## Computed maximum shift of a host atom, gap between filled and empty levels and defect formation energy for a set of oxygen vacancies

The maximum shift of a host atom, gap between filled and empty levels and defect formation energy in this table belong to 16 oxygen vacancies and result from calculations with PBE in the unnamed code.

```
crystal     crystal structure                                               defect  max. shift of a host atom (Å)  gap between filled and empty levels (eV)  defect formation energy (eV)
Ca4BiPO                  I4mm                          O vacancy, cell of 34 atoms                           0.09                                       0.4                         6.306
Zn2SnO4                spinel                          O vacancy, cell of 27 atoms                           0.20                                       0.6                         2.406
TaNbP2O10                P4mm            O vacancy (site 3 of 4), cell of 27 atoms                           0.23                                       0.0                         6.663
Be2Al3GaO8                 Pm            O vacancy (site 6 of 8), cell of 41 atoms                           0.10                                       3.3                         6.566
MgTi2GeO6                  R3            O vacancy (3-fold site), cell of 39 atoms                           0.48                                       0.5                         4.993
KBa4Sb3O               I4/mcm                          O vacancy, cell of 35 atoms                           0.34                                       0.0                         5.277
CaCrO4               I4_1/amd                          O vacancy, cell of 35 atoms                           0.32                                       0.0                         4.064
Zn2Al3InO8                 Cm            O vacancy (site 2 of 8), cell of 27 atoms                           0.64                                       1.1                         4.746
MgZn2Cd3O6               P3m1            O vacancy (site 3 of 6), cell of 35 atoms                           0.47                                       0.0                         3.188
Ba2AlSbO6              P4/mmm           O vacancy (next to 2 Sb), cell of 29 atoms                           0.18                                       0.1                         3.177
Al2CuAuO4               P-6m2  O vacancy (next to 3 Al and 1 Cu), cell of 31 atoms                           0.36                                       1.1                         5.332
In2CdO4                spinel                          O vacancy, cell of 27 atoms                           0.32                                       0.1                         3.479
Ba2ZrSnO6               Fm-3m                          O vacancy, cell of 39 atoms                           0.39                                       2.4                         4.404
CsInWMoO8                P3m1            O vacancy (site 2 of 4), cell of 35 atoms                           0.26                                       1.2                         4.615
SiO2                       C2            O vacancy (site 2 of 8), cell of 23 atoms                           0.35                                       4.9                         5.534
MgZn4O5                   R3m            O vacancy (site 4 of 5), cell of 29 atoms                           0.25                                       1.2                         3.704
```

If you sort by defect formation energy, the gaps between filled and empty levels come out with no clear pattern. The defects here are neutral, and the pure elements serve as the reference for the exchanged atoms.